### Calculated formation energy, minimum direct gap, density and effective electron mass of crystals that contain cadmium

I calculated the formation energy, minimum direct gap, density and effective electron mass of 13 crystals that contain cadmium with PBEsol, using VASP, and collected the results in the table below.

```
crystal	formation energy (eV/atom)	minimum direct gap (eV)	density (g/cm³)	electron mass (mₑ)
Li4CdP2 (R-3m)	-0.51	1.4	2.570	0.45
Mg5Cd3S8 (P-4)	-1.12	2.4	3.183	0.22
Al2CdS4 (spinel)	-1.00	2.5	3.631	0.34
CsCdCl3 (cubic perovskite)	-1.53	2.2	4.133	0.24
RbCdH2I3O (Cc)	-1.11	2.6	4.150	0.30
Cd8SeS7 (P3m1)	-0.61	0.7	4.949	0.10
CdAl2O4 (R3m)	-2.48	2.5	5.009	0.31
Cd3Pb2SeS4 (Imm2)	-0.46	1.1	5.484	1.18
CdSb2 (Pna2_1)	0.05	0.6	5.608	0.11
Zn3CdTe4 (Amm2)	-0.38	0.9	5.763	0.08
ScIn3Cd2O8 (R-3m)	-1.86	1.5	6.421	0.21
CdHgSn2Te4 (Cm)	-0.20	0.6	7.090	0.20
CdPbSe2 (Cm)	-0.50	1.0	7.858	0.20
```

The mean minimum direct gap comes to 2.2 eV over the 3 crystals that contain oxygen, and to 1.3 eV over all others. I see a tendency for crystals with a larger minimum direct gap to have a lower formation energy, with some exceptions. This does not hold for Al2CdS4 and ScIn3Cd2O8: Al2CdS4 has the larger minimum direct gap of the two, 2.5 eV against 1.5 eV, and still the higher formation energy, -1.00 eV/atom against -1.86 eV/atom. The tendency likewise fails for Cd3Pb2SeS4 against Cd8SeS7. The minimum direct gap is larger for Cd3Pb2SeS4 (1.1 eV) than for Cd8SeS7 (0.7 eV), while the formation energy is higher for Cd3Pb2SeS4 (-0.46 eV/atom) than for Cd8SeS7 (-0.61 eV/atom).